### Calculated substitution energy and density of states near the Fermi level for point defects in crystals that contain platinum

Each row below is one of 19 point defects in crystals that contain platinum, with its substitution energy and density of states near the Fermi level as calculated by GPAW using PBE.

| crystal | crystal structure | defect | substitution energy (eV) | DOS within 0.4 eV of the Fermi level (states/eV per atom) |
|---|---|---|---|---|
| Pt2Ge | P-62m | Ga-doped, cell of 27 atoms | −0.33 | 0.27 |
| Fe6NiPt | Fm-3m | Pd-doped, cell of 32 atoms | −0.11 | 1.11 |
| GaInPt | half-Heusler | Sn-doped, cell of 24 atoms | 0.13 | 0.45 |
| PdPtSi2 | Pmn2_1 | Ni-doped, cell of 32 atoms | 0.17 | 0.29 |
| PtTeSe | P3m1 | S-doped, cell of 27 atoms | 0.18 | 0.33 |
| Pt | fcc | Ru-doped, cell of 27 atoms | 0.19 | 1.56 |
| Cu3Pt | Cu3Au type | Au-doped, cell of 32 atoms | 0.30 | 0.41 |
| InPt5As | P4/mmm | Sn-doped, cell of 28 atoms | 0.34 | 0.28 |
| AuPtSn4 | R-3m | Bi-doped, cell of 24 atoms | 0.40 | 0.49 |
| LiPt7 | Fm-3m | Ag-doped, cell of 32 atoms | 0.50 | 1.01 |
| Li2PtSb | F-43m | Bi-doped, cell of 32 atoms | 0.60 | 0.30 |
| PtSb2 | Pa-3 | In-doped, cell of 24 atoms | 0.62 | 0.32 |
| Co2PdPtSi2 | P-4m2 | Au-doped, cell of 24 atoms | 0.90 | 0.47 |
| AlPtMo6 | Pm-3 | Zn-doped, cell of 32 atoms | 1.04 | 0.72 |
| PdPt3Si2 | C222 | Au-doped, cell of 24 atoms | 1.27 | 0.31 |
| AlPt3 | I4/mcm | Ge-doped, cell of 32 atoms | 1.39 | 0.51 |
| PtSi | Pnma | Au-doped, cell of 32 atoms | 1.80 | 0.27 |
| Pt3Bi2S2 | I2_13 | B-doped, cell of 28 atoms | 1.89 | 0.28 |
| FePt2MoSn2 | R3m | Pb-doped, cell of 24 atoms | 3.39 | 0.91 |

For these crystals, substitution energy and density of states near the Fermi level vary largely independently of each other.